**Results for crystals that contain antimony: minimum direct gap, formation energy, effective electron mass and effective hole mass**

The table lists 17 crystals that contain antimony with their minimum direct gap, formation energy, effective electron mass and effective hole mass. All values were calculated with LAK in VASP.

```
crystal	minimum direct gap (eV)	formation energy (eV/atom)	electron mass (mₑ)	hole mass (mₑ)
AlGa3Sb4 (Cm)	0.37	-0.2678	0.032	0.1
GaBSbP (P3m1)	1.34	-0.1051	0.380	0.2
Al3GaSbAs3 (Ima2)	1.05	-0.4455	0.163	0.2
AlBSbP (P3m1)	1.59	-0.1487	0.282	0.3
Al2SbAs (P-4m2)	1.32	-0.3714	0.187	0.2
ScSbO4 (Cmmm)	2.48	-2.6928	0.369	1.7
B3SbO6 (C2)	5.02	-2.3474	0.818	2.5
Li3SbS4 (I-43m)	2.71	-0.8869	1.350	0.9
Na3SbS4 (I-43m)	2.73	-0.9863	0.923	1.1
Al3InSbAs3 (Ima2)	1.21	-0.4306	0.122	0.2
CsZnSb (P-6m2)	0.76	-0.5293	0.066	0.1
K3SbS4 (I-43m)	2.92	-1.1304	0.602	1.6
Mg2Sb2O7 (C2/m)	3.31	-2.1218	0.361	4.2
Sr2BiSbO6 (C2/m)	3.58	-2.3278	0.446	1.1
Cs2AgSbBr6 (Fm-3m)	2.39	-1.4120	0.292	0.4
Cs2AgSbI6 (Fm-3m)	1.71	-1.1190	0.207	0.3
KBeSb (P6_3/mmc)	1.69	-0.2956	0.491	0.3
```

On the whole, the minimum direct gap is larger where the effective hole mass is larger. This is a tendency, not a law. ScSbO4 is an exception. Its effective hole mass is larger than that of Sr2BiSbO6 (1.7 mₑ against 1.1 mₑ). Yet its minimum direct gap, 2.48 eV, is smaller than that of Sr2BiSbO6, 3.58 eV. The series Li3SbS4 2.71 eV, Na3SbS4 2.73 eV, K3SbS4 2.92 eV follows one group downwards. At each step the minimum direct gap becomes larger. Of the crystals listed, 4 contain oxygen. Their mean minimum direct gap is 3.60 eV. The mean for the remainder is 1.68 eV.